Band gap and density of crystals of space group Imm2, as calculated

For 6 crystals of space group Imm2 we calculated the band gap and density with PBE in the unnamed plane-wave code, and the table collects the results.

\begin{tabular}{lrr}
\hline
crystal & band gap (eV) & density (g/cm³) \\
\hline
Al3Ga2As5 & 1.08 & 4.19 \\
Si3Ge5O16 & 2.26 & 5.36 \\
Be3Te2Se & 1.95 & 4.79 \\
SiGe5 & 0.13 & 4.70 \\
Zn5S3O2 & 0.69 & 4.54 \\
Be3S2 & 0.00 & 1.88 \\
\hline
\end{tabular}

As a rough pattern, crystals with a higher density also tend to have a larger band gap, though not every pair follows it. SiGe5 and Al3Ga2As5 go against the trend. SiGe5 has the higher density of the two (4.70 g/cm³ versus 4.19 g/cm³), but its band gap of 0.13 eV is smaller than the 1.08 eV we get for Al3Ga2As5.